Lattice parameter c, mean nearest-neighbour distance and band gap of crystals of space group P-62m: calculated values

Scope: 7 crystals of space group P-62m. Quantities: lattice parameter c, mean nearest-neighbour distance and band gap. Method: rVV10, run in the unnamed plane-wave code.

| crystal | c (Å) | mean nearest-neighbour distance (Å) | band gap (eV) |
|---|---|---|---|
| AlB5Sb6 | 7.8605 | 2.210 | 0.00 |
| AlB5As6 | 7.6282 | 2.008 | 0.42 |
| B6P5N | 7.7238 | 1.728 | 0.44 |
| AlB5P6 | 7.4391 | 1.907 | 0.47 |
| Si3GeSn2C6 | 7.1641 | 1.886 | 0.89 |
| Si3Ge2SnC6 | 7.1664 | 1.860 | 1.20 |
| AlB5N6 | 6.6040 | 1.493 | 3.75 |

Of all entries, AlB5Sb6 has the largest lattice parameter c (7.8605 Å). The smallest belongs to AlB5N6 (6.6040 Å). The band gap and the lattice parameter c tend to move in opposite directions. Where the band gap is larger, the lattice parameter c is mostly smaller. The tendency does not hold for B6P5N and AlB5As6. Although B6P5N has the larger band gap, 0.44 eV against 0.42 eV, its lattice parameter c of 7.7238 Å is larger than the 7.6282 Å of AlB5As6.